The defect formation energy and maximum shift of a host atom of point defects in crystals that contain sulfur

The defect formation energy and maximum shift of a host atom of 12 point defects in crystals that contain sulfur are listed below. They were computed with SevenNet, using SevenNet-l3i5+D3(BJ).

| crystal | crystal structure | defect | defect formation energy (eV) | max. shift of a host atom (Å) |
|---|---|---|---|---|
| ZnIn2S4 | R3m | Zn vacancy, cell of 27 atoms | 4.0 | 0.16 |
| LiScS2 | P3m1 | S vacancy (site 1 of 6), cell of 35 atoms | 2.2 | 0.69 |
| KInS2 | R-3m | In-on-K antisite, cell of 28 atoms | 2.1 | 0.02 |
| MoSeS | P3m1 | Mo interstitial, cell of 37 atoms | 2.0 | 1.52 |
| SnS2 | P6_3mc | S vacancy (site 2 of 2), cell of 23 atoms | 1.7 | 0.58 |
| MoS2 | R3m | S vacancy (site 1 of 2), +1.5% biaxial strain in the (0001) plane, cell of 35 atoms | 1.6 | 0.07 |
| Zn6TeSe4S | P3m1 | Zn interstitial, cell of 37 atoms | 1.2 | 0.18 |
| BiSb3Te3S3 | Cm | S vacancy (next to 2 Bi), cell of 29 atoms | 0.9 | 0.14 |
| WMo3S8 | Pmm2 | W-on-Mo antisite (site 2 of 3), cell of 24 atoms | 0.1 | 0.02 |
| Hf2TiS6 | P-3m1 | Hf-on-Ti antisite, cell of 36 atoms | −1.0 | 0.08 |
| Al2S3 | R-3c | F interstitial, cell of 31 atoms | −1.4 | 0.49 |
| ZrSnS4 | P-3m1 | Zr interstitial, cell of 25 atoms | −2.8 | 0.43 |

The defect formation energy is highest for the Zn vacancy in ZnIn2S4, with 4.0 eV. It is lowest for the Zr interstitial in ZrSnS4, with −2.8 eV. The data give no clear trend between the defect formation energy and the maximum shift of a host atom.

Only neutral defects are considered. Atoms removed or added are exchanged with the pure elements.